The following 13 films with (110) faces are listed with their minimum direct gap and electron affinity, as calculated in GPAW 26.7.0 with LDA. Before these calculations, all structures had been relaxed with PBE.

| crystal | crystal structure | film | minimum direct gap (eV) | electron affinity (eV) |
|---|---|---|---|---|
| ZnSe(110) | zinc blende | 18.3 Å | 1.28 | 4.61 |
| SiO2(110) | rutile | 12.0 Å | 3.85 | 4.44 |
| SiC(110) | zinc blende | 15.5 Å, H-capped | 1.70 | 3.44 |
| Sn(110) | diamond | 4.7 Å, H-capped | 1.30 | 3.99 |
| Ga2SbP(110) | Pmn2_1 | 10.7 Å | 0.91 | 4.10 |
| InP(110) | zinc blende | 10.5 Å | 0.96 | 4.35 |
| GaCuSe2(110) | I-42d | 6.0 Å | 1.02 | 4.83 |
| AlP(110) | zinc blende | 7.8 Å | 1.74 | 4.56 |
| CdTe(110) | zinc blende | 7.0 Å | 1.31 | 4.21 |
| InSb(110) | zinc blende | 11.7 Å | 0.40 | 4.35 |
| GaSb(110) | zinc blende | 8.8 Å | 0.76 | 4.32 |
| GeSnO4(110) | I4_1md | 9.4 Å | 1.38 | 6.86 |
| ZnS(110) | zinc blende | 9.6 Å | 2.14 | 4.14 |

For these crystals, minimum direct gap and electron affinity are not related in any evident way. GeSnO4(110) has the largest electron affinity in the table (6.86 eV), SiC(110) the smallest (3.44 eV).